Below are 16 point defects in crystals that contain gallium. Their maximum gap near the Fermi level and defect formation energy were calculated using PBEsol as implemented in Quantum ESPRESSO.

```
crystal     crystal structure                                             defect  max. gap near the Fermi level (eV)  defect formation energy (eV)
AlGa2N3                  P3m1          N vacancy (site 2 of 6), cell of 47 atoms                                2.27                         5.633
AlGa2InO6                  R3          O vacancy (site 1 of 2), cell of 39 atoms                                2.07                         4.189
GaP                  wurtzite                   P interstitial, cell of 37 atoms                                0.27                         4.069
ScGaN2                   R-3m                Ga-on-Sc antisite, cell of 28 atoms                                1.69                         3.768
AlGa2As3                 Imm2                       Al vacancy, cell of 29 atoms                                0.68                         3.515
Al5GaP6                    Pm                  Al interstitial, cell of 25 atoms                                0.53                         3.094
GaCu2BSe4                 I-4                  Se interstitial, cell of 33 atoms                                0.70                         2.454
Ga2AsP                   P3m1                 Ga-on-P antisite, cell of 36 atoms                                0.58                         2.180
GaInCu2Te4                I-4                       In vacancy, cell of 31 atoms                                0.24                         1.691
Al2GaInP4                P3m1                 P-on-In antisite, cell of 32 atoms                                0.35                         1.647
GaInO3                    R3c                In-on-Ga antisite, cell of 40 atoms                                1.73                         0.900
AlGaCu2O4               P-3m1                Ga-on-Cu antisite, cell of 32 atoms                                0.66                         0.259
GaInN2                   P3m1  Ga-on-In antisite (site 3 of 3), cell of 36 atoms                                0.32                        -1.334
Ga3In2N5                  R3m  Ga-on-In antisite (site 1 of 2), cell of 30 atoms                                0.35                        -1.499
Zn2Al3GaO8                 Cm  Al-on-Zn antisite (site 1 of 2), cell of 28 atoms                                2.62                        -1.911
ScAlGa2O6                  Cm  Sc-on-Ga antisite (site 2 of 2), cell of 30 atoms                                3.57                        -4.033
```

The N vacancy in AlGa2N3 has the highest defect formation energy in the table (5.633 eV), and the Sc-on-Ga antisite in ScAlGa2O6 the lowest defect formation energy (-4.033 eV). We see no obvious link between defect formation energy and maximum gap near the Fermi level in this set. The mean defect formation energy is -0.119 eV for the 5 crystals that contain oxygen and 2.293 eV for the others. All defects are neutral, with energies given for atoms exchanged with the pure elements.